### Calculated formation energy and band gap for crystals of space group P-42m

Here we have 10 crystals of space group P-42m, and the table gives their formation energy and band gap as we calculate them with PBEsol in Quantum ESPRESSO.

```
crystal     formation energy (eV/atom)  band gap (eV)
Co8GeN                          0.3206            0.0
Au8SO3                          0.1106            0.4
Zn2CdAs2                        0.1044            0.0
Ga5InAs2N8                     -0.0337            0.0
Ga4AsPN2                       -0.2019            0.0
AlGa6InN8                      -0.6216            1.5
Sc3In5N8                       -0.6622            1.1
YAlGa2N4                       -0.9081            1.5
Y2ScGaN4                       -1.2459            0.5
Sc6AlInN8                      -1.4533            2.2
```

Band gap and formation energy tend to pull in opposite directions here: a larger band gap usually comes with a lower formation energy. Compare Au8SO3 with Ga4AsPN2. With 0.4 eV against 0.0 eV, Au8SO3 has the larger band gap, yet its formation energy of 0.1106 eV/atom comes out higher than the -0.2019 eV/atom we find for Ga4AsPN2. If we split the table, the 3 crystals that contain aluminium average 1.7 eV in band gap, while the rest average 0.3 eV.